The outward shift of the neighbours, defect formation energy and maximum shift of a host atom of carbon vacancies

For this report I calculated the outward shift of the neighbours, defect formation energy and maximum shift of a host atom of 17 carbon vacancies with PET-OMat-S, using UPET, and the results are collected in the table.

```
crystal,crystal structure,defect,mean outward shift of neighbours (Å),defect formation energy (eV),max. shift of a host atom (Å)
BC2N,Pmm2,"C vacancy (next to 2 B and 2 C), cell of 31 atoms",0.082,4.8,0.114
Si4GeC5,Cm,"C vacancy (site 3 of 5), cell of 29 atoms",0.012,3.3,0.101
ScTaInC,P-6m2,"C vacancy, cell of 31 atoms",0.034,2.9,0.038
Ti4Al2CN,P-3m1,"C vacancy, cell of 31 atoms",0.050,2.9,0.050
ZrHf2CN2,Imm2,"C vacancy, cell of 29 atoms",0.080,2.1,0.093
TaC,P6_3/mmc,"C vacancy, cell of 31 atoms",0.039,1.7,0.086
HfTiCN,R3m,"C vacancy (next to 6 Ti), cell of 31 atoms",0.105,1.2,0.123
Nb2CN,P-3m1,"C vacancy, +2% biaxial strain in the (0001) plane, cell of 35 atoms",0.024,1.0,0.071
LaNi2B2C,I4/mmm,"C vacancy, cell of 29 atoms",0.291,1.0,0.291
Ti2CN,P4/mmm,"C vacancy, cell of 31 atoms",0.088,0.9,0.094
Nb2Si3C5,Imm2,"C vacancy (site 2 of 3), cell of 29 atoms",-0.146,0.8,0.244
NbSi3C4,R3m,"C vacancy (site 2 of 4), cell of 31 atoms",-0.105,0.6,0.127
TiTaC2,R-3m,"C vacancy (next to 6 Ta), cell of 31 atoms",0.037,0.5,0.037
TiMoC2,R-3m,"C vacancy, cell of 27 atoms",0.100,-0.3,0.109
V3CN2,P-3m1,"C vacancy, cell of 23 atoms",0.090,-0.3,0.098
Si5Ge3C2,R3m,"C vacancy (site 2 of 2), cell of 29 atoms",-0.231,-1.0,1.435
Si2Ge5C,P3m1,"C vacancy, cell of 31 atoms",-0.240,-1.6,1.592
```

At the top of the range for outward shift of the neighbours is the C vacancy in LaNi2B2C with 0.291 Å, and at the bottom is the C vacancy in Si2Ge5C with −0.240 Å. Comparing the defect formation energy with the outward shift of the neighbours, I did not see a consistent pattern in these crystals. If I only take the 5 crystals that contain silicon, the mean outward shift of the neighbours is −0.142 Å. The other crystals give a mean of 0.085 Å. All defects I considered are neutral. Their energies refer to atoms exchanged with the pure elements.